Crystals of space group R3m: bulk modulus and volume per atom

Using PET-OMAD-S as implemented in UPET, we obtain the bulk modulus and volume per atom of 12 crystals of space group R3m, shown in the table.

| crystal | bulk modulus (GPa) | volume per atom (Å³) |
|---|---|---|
| Hf3Ta2Nb2N7 | 276 | 10.840 |
| HfTaC2 | 190 | 14.653 |
| Al2PN | 115 | 14.952 |
| Li3GaIn | 35 | 16.581 |
| LiAlS2 | 44 | 19.415 |
| MgZn4S5 | 71 | 19.856 |
| ZnGa4As4S | 65 | 22.080 |
| Zn4Te2SeS | 56 | 24.308 |
| Na2Cd3SeS3 | 39 | 25.311 |
| Cd8Te3Se4S | 47 | 29.883 |
| Hg5Te2Se3 | 45 | 31.144 |
| K4ZnAsP | 17 | 34.311 |

The volume per atom ranges from 10.840 Å³ for Hf3Ta2Nb2N7 to 34.311 Å³ for K4ZnAsP. A higher bulk modulus largely goes together with a smaller volume per atom, though not for every pair of crystals. Compared with Li3GaIn, Zn4Te2SeS has a higher bulk modulus (56 GPa against 35 GPa) but a larger volume per atom (24.308 Å³ against 16.581 Å³), contrary to the trend. Separating the 3 crystals that contain tellurium from the rest gives mean values of volume per atom of 28.445 Å³ and 19.778 Å³, respectively.